## Density and volume per atom of crystals that contain arsenic: calculated values

For 12 crystals that contain arsenic, the density and volume per atom were computed with PBE in the unnamed plane-wave code, and the results appear in the table. Unlike the other columns, the mean atomic mass required no calculation beyond the formula.

```json
[
  {"crystal": "KFe2As2 (I4/mmm)", "density (g/cm³)": 5.028, "volume per atom (Å³)": 19.9, "mean atomic mass (u)": 60.13},
  {"crystal": "In3AsP2 (P4mm)", "density (g/cm³)": 5.820, "volume per atom (Å³)": 22.9, "mean atomic mass (u)": 80.22},
  {"crystal": "In4AsP3 (Amm2)", "density (g/cm³)": 4.786, "volume per atom (Å³)": 27.2, "mean atomic mass (u)": 78.39},
  {"crystal": "Ga4As3N (P-43m)", "density (g/cm³)": 5.320, "volume per atom (Å³)": 20.2, "mean atomic mass (u)": 64.71},
  {"crystal": "In6Sb3AsP2 (P31m)", "density (g/cm³)": 5.177, "volume per atom (Å³)": 31.8, "mean atomic mass (u)": 99.26},
  {"crystal": "AlGaCo2Cu2As2 (P2_1)", "density (g/cm³)": 7.230, "volume per atom (Å³)": 14.1, "mean atomic mass (u)": 61.44},
  {"crystal": "Mn3Co3SbAsP (P-6)", "density (g/cm³)": 7.963, "volume per atom (Å³)": 13.2, "mean atomic mass (u)": 63.25},
  {"crystal": "Al3In3Sb2AsP3 (P1)", "density (g/cm³)": 4.339, "volume per atom (Å³)": 26.7, "mean atomic mass (u)": 69.73},
  {"crystal": "In4Sb3As (I-42m)", "density (g/cm³)": 6.889, "volume per atom (Å³)": 27.1, "mean atomic mass (u)": 112.44},
  {"crystal": "CdSnAs2 (I-42d)", "density (g/cm³)": 5.377, "volume per atom (Å³)": 29.4, "mean atomic mass (u)": 95.24},
  {"crystal": "Ga6Sb2As3P (P3m1)", "density (g/cm³)": 6.086, "volume per atom (Å³)": 20.9, "mean atomic mass (u)": 76.47},
  {"crystal": "Al2Ga3Sb4As (R3m)", "density (g/cm³)": 4.754, "volume per atom (Å³)": 28.8, "mean atomic mass (u)": 82.51}
]
```

The mean atomic mass and the volume per atom tended to go up together in this table. The tendency did not hold for Mn3Co3SbAsP and KFe2As2. Although Mn3Co3SbAsP had the higher mean atomic mass, 63.25 u against 60.13 u, its volume per atom was smaller (13.2 Å³ against 19.9 Å³).

The volume per atom ranged from 13.2 Å³ for Mn3Co3SbAsP to 31.8 Å³ for In6Sb3AsP2. The mean volume per atom was 27.1 Å³ for the 5 crystals that contain indium and 20.9 Å³ for the remainder.